Here are formation energy and mean nearest-neighbour distance for 9 crystals of space group P6_3/mcm. All values come from PET-OMat-S calculations run in UPET.

| crystal | formation energy (eV/atom) | mean nearest-neighbour distance (Å) |
|---|---|---|
| W5Ge3 | 0.328 | 2.586 |
| Ta5Ge3 | -0.282 | 2.649 |
| Mo5Si3 | -0.284 | 2.518 |
| Fe5Si3 | -0.380 | 2.319 |
| Nb5P6 | -0.654 | 2.520 |
| Hf5Ge3 | -0.661 | 2.745 |
| Hf3Ti2Ge3 | -0.736 | 2.711 |
| La5Pb3Cl | -0.955 | 3.249 |
| Ta5N6 | -1.189 | 2.155 |

In this table, formation energy and mean nearest-neighbour distance don't show any clear relation. W5Ge3 comes out with the highest formation energy, 0.328 eV/atom. The lowest formation energy belongs to Ta5N6, at -1.189 eV/atom.